**Results for point defects in crystals that contain aluminium: maximum gap near the Fermi level and defect formation energy**

We calculated maximum gap near the Fermi level and defect formation energy for 9 point defects in crystals that contain aluminium with PBEsol in Quantum ESPRESSO, and the results are collected in the table below.

| crystal | crystal structure | defect | max. gap near the Fermi level (eV) | defect formation energy (eV) |
|---|---|---|---|---|
| ScAl2GaN4 | Pm | N vacancy (next to 3 Al and 1 Ga), cell of 31 atoms | 2.164 | 5.21 |
| Al3GaAs3P | Pm | As vacancy (next to 3 Al and 1 Ga), cell of 31 atoms | 0.878 | 3.56 |
| GaAl3N4 | Pm | Ga-on-Al antisite (site 1 of 3), cell of 32 atoms | 3.373 | 1.82 |
| Al2Ga4InN7 | R3m | Ga-on-Al antisite (site 1 of 2), cell of 42 atoms | 0.993 | 1.66 |
| AlGa4As4P | R3m | P-on-As antisite (site 4 of 4), cell of 30 atoms | 0.811 | -0.17 |
| ZnAl2O4 | spinel | Al-on-Zn antisite, cell of 28 atoms | 3.941 | -0.27 |
| AlGa7P8 | P3m1 | Al-on-Ga antisite (site 6 of 7), cell of 48 atoms | 1.326 | -0.34 |
| Al2GaIn3N6 | P3m1 | Al-on-In antisite (site 3 of 3), cell of 36 atoms | 0.707 | -3.21 |
| Sc2AlInN4 | R-3m | Sc-on-In antisite, cell of 32 atoms | 1.126 | -4.66 |

Knowing the maximum gap near the Fermi level of a crystal here tells you little about its defect formation energy. Taking the 3 crystals that contain indium as one group, their mean maximum gap near the Fermi level is 0.942 eV, while the rest of the table averages 2.082 eV. Of all the crystals listed, the Al-on-Zn antisite in ZnAl2O4 has the largest maximum gap near the Fermi level (3.941 eV) and the Al-on-In antisite in Al2GaIn3N6 the smallest (0.707 eV).

Defect energies are for neutral defects, with atoms exchanged with the pure elements.